This table gives maximum shift of a host atom and outward shift of the neighbours for 19 antimony vacancies, all values calculated with PBE in the unnamed code.

```
crystal      crystal structure                                                      defect  max. shift of a host atom (Å)  mean outward shift of neighbours (Å)
AlAgSb4O12                P2/m                  Sb vacancy (site 1 of 2), cell of 35 atoms                          0.374                                 0.102
LaSbTe                  P4/nmm                                Sb vacancy, cell of 23 atoms                          0.052                                -0.012
Al2SbAs                     Cm                  Sb vacancy (site 3 of 3), cell of 23 atoms                          0.817                                -0.215
AlGaIn2Sb4                  Cm  Sb vacancy (next to 1 Al, 2 Ga and 1 In), cell of 31 atoms                          1.249                                -0.252
Ge2Sb2Te5                   Cm                  Sb vacancy (site 2 of 2), cell of 35 atoms                          0.710                                -0.072
Al2In2Sb3As                 Pm                  Sb vacancy (site 3 of 6), cell of 31 atoms                          1.092                                -0.180
AlGa3Sb2P2                  Cm        Sb vacancy (next to 2 Al and 2 Ga), cell of 31 atoms                          0.695                                -0.201
NiSbO3                      R3                  Sb vacancy (site 1 of 2), cell of 39 atoms                          0.366                                 0.257
Ga5In3Sb8                   Pm                  Sb vacancy (site 6 of 8), cell of 31 atoms                          0.991                                -0.047
In3Sb2As                  Imm2                                Sb vacancy, cell of 29 atoms                          0.714                                -0.106
Y4Bi3Sb                  Pm-3m                                Sb vacancy, cell of 31 atoms                          0.066                                 0.066
Ga3In2Sb5                  R3m                  Sb vacancy (site 2 of 5), cell of 29 atoms                          0.620                                -0.378
Ga3InSb4                  Amm2                 Sb vacancy (next to 4 Ga), cell of 31 atoms                          0.574                                -0.034
Ga3InSb3As                Amm2        Sb vacancy (next to 2 Ga and 2 In), cell of 31 atoms                          0.758                                -0.373
GeSnSb2Te5                  Cm                  Sb vacancy (site 1 of 2), cell of 35 atoms                          0.405                                 0.138
Bi2Sb2Te5Se                 Cm                  Sb vacancy (site 2 of 2), cell of 29 atoms                          0.611                                 0.099
Ga2SbAs                    R3m                                Sb vacancy, cell of 51 atoms                          0.632                                -0.323
Al3In2Sb5                  R3m                  Sb vacancy (site 3 of 5), cell of 29 atoms                          1.576                                -0.302
Ga3SbAs2                  P3m1                                Sb vacancy, cell of 23 atoms                          0.628                                -0.143
```

- The maximum shift of a host atom ranges from 0.052 Å for the Sb vacancy in LaSbTe to 1.576 Å for the Sb vacancy in Al3In2Sb5.
- In most cases the outward shift of the neighbours is smaller where the maximum shift of a host atom is larger.
- The Sb vacancy in Ga5In3Sb8 departs from this: its maximum shift of a host atom is larger than that of the Sb vacancy in Ga3In2Sb5 (0.991 Å against 0.620 Å), yet its outward shift of the neighbours is larger (-0.047 Å against -0.378 Å).
- The comparison of the Sb vacancy in Al2In2Sb3As with the Sb vacancy in Ga2SbAs also runs counter to the tendency. The maximum shift of a host atom of the Sb vacancy in Al2In2Sb3As is larger (1.092 Å against 0.632 Å), while its outward shift of the neighbours (-0.180 Å) is larger than that of the Sb vacancy in Ga2SbAs (-0.323 Å).
- Crystals that contain indium, 8 in number, average a maximum shift of a host atom of 0.947 Å, the others 0.487 Å.
- The maximum shift of a host atom of the Sb vacancy in Ga3In2Sb5 (0.620 Å) is close to that of the Sb vacancy in Bi2Sb2Te5Se (0.611 Å), while the outward shift of the neighbours is -0.378 Å and 0.099 Å respectively.